### Crystals of space group I-42m: mean nearest-neighbour distance, density, lattice parameter c and minimum direct gap

This table gives mean nearest-neighbour distance, density, lattice parameter c and minimum direct gap for 6 crystals of space group I-42m. They were computed in VASP 6.6.1 at the r2SCAN-L level. Whether each of these crystals can be made is not shown by such calculations. Some exist only on paper.

| crystal | mean nearest-neighbour distance (Å) | density (g/cm³) | c (Å) | minimum direct gap (eV) |
|---|---|---|---|---|
| Li3NbO4 | 1.90 | 3.29 | 8.889 | 5.38 |
| Li3VO4 | 1.81 | 2.70 | 8.688 | 4.06 |
| Mg2AlCuS4 | 2.31 | 2.74 | 10.851 | 2.45 |
| Li3BiO4 | 1.96 | 5.16 | 8.975 | 1.49 |
| Mg2InCuS4 | 2.38 | 3.38 | 11.128 | 1.36 |
| Ga2CdGeAs4 | 2.48 | 5.33 | 11.413 | 0.20 |

Crystals with a larger lattice parameter c mostly have a smaller minimum direct gap. The tendency does not hold for Li3NbO4 and Li3VO4. Although the lattice parameter c of Li3NbO4, 8.889 Å, is larger than that of Li3VO4, 8.688 Å, its minimum direct gap of 5.38 eV is larger than the 4.06 eV of Li3VO4. Li3NbO4 and Li3BiO4 have nearly the same lattice parameter c, 8.889 Å and 8.975 Å, but clearly different minimum direct gaps, 5.38 eV and 1.49 eV.